### Calculated effective hole mass, minimum direct gap and effective electron mass of crystals that contain yttrium

The effective hole mass, minimum direct gap and effective electron mass of 8 crystals that contain yttrium appear in the table that follows. They come from calculations with mBJ, carried out in VASP. Before these calculations were made, each structure was relaxed using r2SCAN. Unlike the other columns, the mean atomic mass needs no calculation beyond the formula itself.

```
crystal     structure  mean atomic mass (u)  hole mass (mₑ)  minimum direct gap (eV)  electron mass (mₑ)
LuYSi2O7         C2/c                    39             3.2                    7.125                 2.1
YAl2BiO6        P-3m1                    45             1.9                    3.836                 0.6
YScAl4N6           Cm                    27             1.5                    3.719                 1.0
YInCd2O5     P6_3/mmc                    57             1.9                    2.695                 0.4
Y2AlN3           Immm                    41             0.5                    2.097                 0.4
Y2Sc2AlN5        C2/m                    36             0.5                    1.990                 0.4
YAgSe2     P2_12_12_1                    89             0.6                    1.739                 1.1
Y2AlIn3N6          Cm                    53             0.8                    1.578                 0.2
```

As a general tendency, where the minimum direct gap is larger, the effective hole mass is larger too. Compare Y2AlN3 with Y2AlIn3N6. The minimum direct gap of Y2AlN3 is larger (2.097 eV against 1.578 eV), while its effective hole mass is smaller (0.5 mₑ against 0.8 mₑ).